**Crystals that contain indium and their density and mean nearest-neighbour distance**

The density and mean nearest-neighbour distance given below for 8 crystals that contain indium were obtained from vdW-DF-cx calculations performed with SIESTA 5.4.2. We note that the mean atomic mass follows from the composition and was not computed.

```
crystal    structure  mean atomic mass (u)  density (g/cm³)  mean nearest-neighbour distance (Å)
KInBrCl         P4mm                 67.32            3.891                               3.2949
Li3In2         P-3m1                 50.09            4.020                               2.7891
GaIn3AsP3         Pm                 72.75            4.736                               2.4973
Al5InN6         C2/m                 27.81            4.996                               2.0510
GaInAs2         P3m1                 83.60            5.265                               2.5478
AlIn2N3        I-4m2                 49.77            5.927                               2.0526
Ti3InN         Pm-3m                 54.49            6.239                               2.2577
In5Sn            R32                115.47            7.124                               3.3248
```

The values of mean nearest-neighbour distance span the interval between 2.0510 Å, for Al5InN6, and 3.3248 Å, for In5Sn. Crystals with a larger mean nearest-neighbour distance generally also have a higher mean atomic mass, although the trend is not without exceptions. A comparison of KInBrCl and GaInAs2 runs against this tendency. KInBrCl has the larger mean nearest-neighbour distance of the two (3.2949 Å against 2.5478 Å), while its mean atomic mass (67.32 u) is lower than that of GaInAs2 (83.60 u). KInBrCl (3.2949 Å) and In5Sn (3.3248 Å) differ little in mean nearest-neighbour distance. Their mean atomic masses, 67.32 u and 115.47 u, are however clearly distinct.